We calculated the mean nearest-neighbour distance, effective hole mass, band gap and effective electron mass of 11 crystals of three elements with r2SCAN in VASP 6.6.1 and give the results in the table.

| crystal | structure | mean nearest-neighbour distance (Å) | hole mass (mₑ) | band gap (eV) | electron mass (mₑ) |
|---|---|---|---|---|---|
| ThNiSn | half-Heusler | 2.8412 | 0.355 | 0.4 | 0.318 |
| WSnO5 | Pmn2_1 | 1.8825 | 2.696 | 1.1 | 0.725 |
| NaIrS2 | P-3m1 | 2.5227 | 0.910 | 1.4 | 0.410 |
| Li8Te3O | Pm-3m | 2.4222 | 0.654 | 2.0 | 0.404 |
| In2BiSe4 | P4/nnc | 2.6647 | 1.476 | 2.0 | 0.325 |
| Mg5TeSe4 | I-4m2 | 2.6006 | 0.725 | 2.5 | 0.224 |
| Li2SnO3 | Cmc2_1 | 1.9373 | 1.424 | 2.7 | 0.481 |
| CsSnF3 | R3c | 2.2713 | 1.293 | 4.1 | 0.727 |
| ZrHf3O8 | Immm | 2.0814 | 1.930 | 4.3 | 0.879 |
| Ca2HfO4 | Pbam | 2.1593 | 1.534 | 4.4 | 0.680 |
| CaClF | P4/nmm | 2.5530 | 7.045 | 6.3 | 0.644 |

On the whole, the mean nearest-neighbour distance falls as the effective electron mass rises: where the effective electron mass is larger, the mean nearest-neighbour distance tends to be smaller. CsSnF3 and Li2SnO3 go the other way. Although the effective electron mass of CsSnF3 is larger (0.727 mₑ versus 0.481 mₑ), its mean nearest-neighbour distance of 2.2713 Å is larger than the 1.9373 Å found for Li2SnO3. The mean effective electron mass is 0.634 mₑ for the 5 crystals that contain oxygen and 0.441 mₑ for those that do not.